### Calculated minimum direct gaps for crystals that contain antimony

This table collects 10 crystals that contain antimony. Their minimum direct gaps were calculated with VASP at the LMBJ level. Structure relaxation was done in an earlier step, using r2SCAN. Keep in mind that the mean atomic mass comes from the chemical formula, not from the calculations.

\begin{tabular}{lrr}
\hline
crystal & minimum direct gap (eV) & mean atomic mass (u) \\
\hline
BaHfSb2O8 (P-3m1) & 4.696 & 57 \\
Al3Sb2As (Imm2) & 1.716 & 67 \\
AlGa2Sb2As (Imm2) & 1.262 & 81 \\
GaAlSb2 (Pmn2\_1) & 1.020 & 85 \\
AlGaInSb3 (Imm2) & 0.814 & 96 \\
GaSb (zinc blende) & 0.779 & 96 \\
Ga3Sb2As (Imm2) & 0.749 & 88 \\
GaSb (wurtzite) & 0.720 & 96 \\
AlIn2Sb3 (P3m1) & 0.713 & 104 \\
In3Sb2As (Imm2) & 0.195 & 110 \\
\hline
\end{tabular}

On the whole, mean atomic mass and minimum direct gap move in opposite directions here: a higher mean atomic mass usually comes with a smaller minimum direct gap. One exception is AlGaInSb3. Its mean atomic mass is higher than that of Ga3Sb2As (96 u against 88 u), yet its minimum direct gap is larger (0.814 eV against 0.749 eV).

If you sort by minimum direct gap, BaHfSb2O8 comes out on top with 4.696 eV, while In3Sb2As sits at the bottom with 0.195 eV. The minimum direct gap decreases step by step through Al3Sb2As 1.716 eV, Ga3Sb2As 0.749 eV, In3Sb2As 0.195 eV, a series in which only one element changes, down a single group.